Band gaps of crystals of space group P31m: calculated values

For 6 crystals of space group P31m, the band gaps were calculated with LDA, using CP2K 2026.2. The results are collected in the following table. Relaxation of the crystal structures had been carried out earlier, with PBEsol. The mean atomic mass was not a result of the calculations. It followed directly from the formula.

| crystal | mean atomic mass (u) | band gap (eV) |
|---|---|---|
| Al3GaB2Sb6 | 75.2 | 0.0 |
| Al3GaB2As6 | 51.8 | 0.5 |
| Sc5AlN6 | 28.0 | 0.6 |
| Al3GaB2P6 | 29.8 | 0.8 |
| YSc3Al3In2N9 | 36.7 | 1.5 |
| Al3GaB2N6 | 21.4 | 3.9 |

In most cases, a crystal with a higher mean atomic mass than another had a smaller band gap. One exception was YSc3Al3In2N9: its mean atomic mass was higher than that of Sc5AlN6 (36.7 u against 28.0 u), yet its band gap, 1.5 eV, was larger than the 0.6 eV of Sc5AlN6.